10 crystals of space group P6_3/mmc that contain aluminium. Columns: bulk modulus and density. Values calculated with r2SCAN, run in the unnamed plane-wave code.

| crystal | bulk modulus (GPa) | density (g/cm³) |
|---|---|---|
| LuAl3 | 80 | 5.8 |
| ThAl3 | 89 | 6.1 |
| Ti2AlB | 117 | 3.7 |
| Al2GeC | 130 | 4.4 |
| Zr2AlC | 131 | 5.3 |
| MnAl2Si | 153 | 4.2 |
| Hf3AlC2 | 164 | 10.6 |
| Ti3AlC2 | 168 | 4.3 |
| AlCuO2 | 188 | 5.1 |
| Nb3AlC2 | 211 | 6.8 |

Hf3AlC2 has the highest density in the table, 10.6 g/cm³. Ti2AlB has the lowest, 3.7 g/cm³. In this set, density does not follow bulk modulus in any clear way.